A comparison of crystals of space group Pm-3m by band gaps

For this report I calculated the band gaps of 7 crystals of space group Pm-3m with LDA, using ABINIT, and the results are collected in the table. Before these calculations, I had relaxed the crystal structures with r2SCAN. I added the mean atomic mass for comparison. It is taken from the formula and is not an output of the calculations.

```
crystal  band gap (eV)  mean atomic mass (u)
Sr3BiN             0.3                  97.2
Sr3PbO4            1.6                  66.8
Te                 0.0                 127.6
Li3ClO             4.7                  14.5
SrPb3O4            0.0                  96.7
Li3BrO             4.2                  23.3
Sn                 0.0                 118.7
```

As far as I can see, the band gap tends to be smaller where the mean atomic mass is higher, with some exceptions. I noticed at least one case that does not fit. With 97.2 u, the mean atomic mass of Sr3BiN is higher than the 96.7 u of SrPb3O4, but the band gap of Sr3BiN is larger, at 0.3 eV against 0.0 eV. If I only take the 4 crystals that contain oxygen, the mean band gap is 2.6 eV. The other crystals give a mean of 0.1 eV.